**Exercise: density and volume per atom for crystals of space group C2/m**

Below are 7 crystals of space group C2/m. For each one the density and volume per atom were calculated with PBE, using VASP 6.6.1.

\begin{tabular}{lrr}
\hline
crystal & density (g/cm³) & volume per atom (Å³) \\
\hline
CoCu & 8.873 & 11.46 \\
Zr2Nb3N5 & 7.796 & 11.32 \\
HfV2IrO8 & 7.639 & 10.88 \\
Zr2HfCo6Si6 & 7.255 & 13.47 \\
In3Ag5O4 & 6.439 & 20.37 \\
Nb4C3N2 & 6.340 & 12.68 \\
LiInO & 4.502 & 16.94 \\
\hline
\end{tabular}

- As a rule, the density is lower in the crystals whose volume per atom is larger. The rule is not strict.
- Compare CoCu and HfV2IrO8. The volume per atom is larger for CoCu, 11.46 Å³ against 10.88 Å³. Still, the density of CoCu is higher, 8.873 g/cm³ against 7.639 g/cm³.
- Density equals mean atomic mass divided by volume per atom. For CoCu the mean atomic mass is 61.24 u. For HfV2IrO8 it is 50.05 u. This difference outweighs the larger volume per atom of CoCu, and so CoCu is denser.
- Of all the crystals, In3Ag5O4 has the largest volume per atom. It is 20.37 Å³. At the other end stands HfV2IrO8, with 10.88 Å³.